Calculated density of states near the Fermi level, distance to the site's neighbours and change in volume per atom of point defects in crystals that contain titanium

The following table gives calculated density of states near the Fermi level, distance to the site's neighbours and change in volume per atom for 9 point defects in crystals that contain titanium. The calculations used r2SCAN as implemented in the unnamed plane-wave code.

```
crystal     crystal structure                      defect  DOS within 0.4 eV of the Fermi level (states/eV per atom)  mean distance to neighbours (Å)  change in volume (%)
ZrTiF6                  Fm-3m  Sc-doped, cell of 32 atoms                                                       0.30                             2.02                 −2.57
Ti2CN                    R-3m   S-doped, cell of 28 atoms                                                       0.33                             2.33                  4.04
TiTaO4                 I4_1md  Pb-doped, cell of 36 atoms                                                       0.18                             2.35                  3.63
TiB                      Pnma  Hf-doped, cell of 32 atoms                                                       0.49                             2.43                  1.48
TiRu                CsCl type  Mo-doped, cell of 32 atoms                                                       0.36                             2.66                  0.01
Zr2HfTiSi4                 Pm  Mo-doped, cell of 32 atoms                                                       0.34                             2.69                 −0.54
TiAl                     C2/m   V-doped, cell of 36 atoms                                                       0.62                             2.81                 −0.70
Ti                        hcp                    2.08% Ga                                                       1.11                             2.86                 −0.46
Ti2SiGe                  C2/m                    14.3% In                                                       0.59                             2.89                  1.81
```

The change in volume per atom ranges from −2.57 % for Sc-doped ZrTiF6 to 4.04 % for S-doped Ti2CN. No consistent trend connects the change in volume per atom with the density of states near the Fermi level in this table.